Band gap and effective hole mass of single layers

Below are band gap and effective hole mass of 6 single layers. None of the values is measured. They were computed in CP2K 2026.2 with rev-vdW-DF2. The structures were relaxed beforehand with r2SCAN+D3(BJ).

| crystal | band gap (eV) | hole mass (mₑ) |
|---|---|---|
| TiGeTe6 | 0.437 | 0.1 |
| ZrHf3Se3S5 | 0.794 | 0.2 |
| TiPt2Se4S2 | 0.605 | 0.3 |
| Hf2Sn2Se5S3 | 0.940 | 0.3 |
| ZrHf2TiBr4N4 | 1.465 | 0.4 |
| Mo2TeS3 | 1.298 | 2.9 |

The effective hole mass and the band gap tend to rise together. Crystals with a larger effective hole mass mostly have a larger band gap. Not every pair fits. For TiPt2Se4S2, the effective hole mass is 0.3 mₑ, larger than the 0.2 mₑ of ZrHf3Se3S5. Its band gap of 0.605 eV is smaller than the 0.794 eV of ZrHf3Se3S5. Mo2TeS3 has the largest effective hole mass in the table: 2.9 mₑ. TiGeTe6 has the smallest: 0.1 mₑ.